Crystals of space group P3m1 that contain carbon, calculated density and volume per atom

The following table contains calculated values of the density and volume per atom for 12 crystals of space group P3m1 that contain carbon. The calculations were carried out in MACE with MACE-MPA-0. The calculations do not establish that every crystal listed can be made. Some are hypothetical and exist only on paper.

| crystal | density (g/cm³) | volume per atom (Å³) |
|---|---|---|
| Si5Ge5C2 | 4.046 | 18.043 |
| Si2Ge5C | 4.516 | 19.827 |
| Ge5C | 5.378 | 19.305 |
| Ti3Nb3Al2C4 | 5.516 | 13.153 |
| HfSi2SnC2 | 6.435 | 16.231 |
| TiNb3SiC3 | 6.538 | 12.403 |
| TiMoC | 7.004 | 12.315 |
| Cr2Mo2CN3 | 7.794 | 9.319 |
| TiTa2V5C4 | 8.275 | 11.914 |
| Hf3Ti3C4 | 8.653 | 13.954 |
| HfW2Mo3C6 | 11.744 | 10.676 |
| TaWMoC3 | 12.818 | 10.726 |

Of the crystals listed, Si2Ge5C has the largest volume per atom, at 19.827 Å³, and Cr2Mo2CN3 the smallest, at 9.319 Å³. As a rule, the crystals with the higher density are those with the smaller volume per atom. Hf3Ti3C4 and TiMoC run against this tendency. Although Hf3Ti3C4 has the higher density (8.653 g/cm³, compared with 7.004 g/cm³ for TiMoC), its volume per atom of 13.954 Å³ is larger than the 12.315 Å³ of TiMoC. Despite its larger volume per atom, Hf3Ti3C4 is denser than TiMoC. The atoms of Hf3Ti3C4 are heavier on average (72.7 u against 51.9 u), and because density equals mean atomic mass over volume per atom, this accounts for the difference. A further exception is given by TaWMoC3 and Cr2Mo2CN3. The higher density is found for TaWMoC3 (12.818 g/cm³ against 7.794 g/cm³), yet its volume per atom (10.726 Å³) is larger than that of Cr2Mo2CN3 (9.319 Å³). TaWMoC3 is the denser of the two although its volume per atom is larger. This is explained by the heavier atoms of TaWMoC3, with a mean atomic mass of 82.8 u against 43.7 u for Cr2Mo2CN3. Since density is the mean atomic mass divided by the volume per atom, the larger mass outweighs the larger volume. The mean volume per atom is 19.058 Å³ among the 3 crystals that contain germanium and 12.299 Å³ among those that do not.